The following table contains the work function, surface energy and mean nearest-neighbour distance of 8 films with (110) faces. These values were obtained by calculation with r2SCAN+D3(BJ), run in the unnamed code.

| crystal | crystal structure | film | work function (eV) | surface energy (J/m²) | mean nearest-neighbour distance (Å) |
|---|---|---|---|---|---|
| TiSi2(110) | Fddd | 8.2 Å | 4.01 | 2.743 | 2.487 |
| AgSe(110) | zinc blende | 10.5 Å | 6.04 | 0.458 | 2.521 |
| Hf2InPt2Sb(110) | I-42d | 6.7 Å | 4.36 | 2.125 | 2.692 |
| InAu3Sb2(110) | I4/mmm | 8.4 Å | 4.38 | 0.647 | 2.759 |
| TaC(110) | rock salt | 4.7 Å | 4.14 | 4.061 | 2.172 |
| TaNbC2(110) | P4/mmm | 6.7 Å | 3.45 | 2.046 | 2.156 |
| LiAl(110) | Fd-3m | 6.7 Å | 4.14 | 0.992 | 2.687 |
| Ti4Al5Ag(110) | P4/mmm | 8.0 Å | 4.23 | 2.012 | 2.754 |

Crystals with a larger mean nearest-neighbour distance tended to have a larger work function as well. This tendency did not hold for Ti4Al5Ag(110) and AgSe(110). Although Ti4Al5Ag(110) had the larger mean nearest-neighbour distance (2.754 Å against 2.521 Å), its work function of 4.23 eV was smaller than the 6.04 eV of AgSe(110). No crystal in the table exceeded AgSe(110) in work function (6.04 eV), and none fell below TaNbC2(110) (3.45 eV).